For 10 sheets that contain gallium, the band gap and mean nearest-neighbour distance were calculated with r2SCAN using VASP, and the results are collected in the table below.

| crystal | band gap (eV) | mean nearest-neighbour distance (Å) |
|---|---|---|
| GaInGeTe4 | 0.000 | 2.85 |
| Ga2In6TeSe6S | 1.865 | 2.57 |
| Al2GaIn3Te2Se4 | 1.917 | 2.53 |
| Ga3Te2Se | 1.842 | 2.51 |
| Ga6Te2SeS3 | 1.881 | 2.44 |
| GaInS2 | 2.353 | 2.44 |
| AlGaInSe2S | 2.361 | 2.42 |
| NbGaSe2S2 | 0.385 | 2.39 |
| AlGaIn2SeS3 | 2.438 | 2.37 |
| Al3GaIn4Se2S6 | 2.496 | 2.36 |

As a general tendency, rather than a rule, the crystals with a larger mean nearest-neighbour distance are those with a smaller band gap. Compared with NbGaSe2S2, Al2GaIn3Te2Se4 has the larger mean nearest-neighbour distance (2.53 Å against 2.39 Å) and nevertheless the larger band gap (1.917 eV against 0.385 eV), contrary to the tendency. Among these crystals, the mean nearest-neighbour distance is largest for GaInGeTe4 (2.85 Å) and smallest for Al3GaIn4Se2S6 (2.36 Å).